This screening covers 10 films with (0001) faces. For each crystal, the surface energy and mean nearest-neighbour distance were computed at the SevenNet-l3i5 level using SevenNet 0.13.0.

<table>
<tr><th>crystal</th><th>crystal structure</th><th>film</th><th>surface energy (J/m²)</th><th>mean nearest-neighbour distance (Å)</th></tr>
<tr><td>Co(0001)</td><td>hcp</td><td>13.9 Å</td><td>1.750</td><td>2.4558</td></tr>
<tr><td>GaFe3(0001)</td><td>P6_3/mmc</td><td>6.2 Å</td><td>1.679</td><td>2.5569</td></tr>
<tr><td>MgTiO3(0001)</td><td>R-3</td><td>4.7 Å</td><td>1.522</td><td>1.8440</td></tr>
<tr><td>Y2O3(0001)</td><td>R-3c</td><td>7.6 Å</td><td>1.283</td><td>2.1746</td></tr>
<tr><td>In2O3(0001)</td><td>R-3c</td><td>7.3 Å</td><td>0.933</td><td>2.0870</td></tr>
<tr><td>Mg3Au(0001)</td><td>P6_3/mmc</td><td>17.0 Å</td><td>0.631</td><td>2.7696</td></tr>
<tr><td>TlMo3Te3(0001)</td><td>P6_3/m</td><td>4.6 Å</td><td>0.611</td><td>2.7854</td></tr>
<tr><td>Nb3Te4(0001)</td><td>P6_3/m</td><td>3.6 Å</td><td>0.372</td><td>2.7831</td></tr>
<tr><td>Te(0001)</td><td>P3_121</td><td>6.0 Å</td><td>0.232</td><td>3.0623</td></tr>
<tr><td>In2S3(0001)</td><td>R-3c</td><td>8.8 Å</td><td>0.002</td><td>2.6009</td></tr>
</table>

In this table, the surface energy mostly falls as the mean nearest-neighbour distance rises. A few crystals may depart from this. The trend does not hold for GaFe3(0001) and In2O3(0001). GaFe3(0001) has a larger mean nearest-neighbour distance than In2O3(0001) (2.5569 Å and 2.0870 Å). Its surface energy of 1.679 J/m² is still higher than the 0.933 J/m² of In2O3(0001).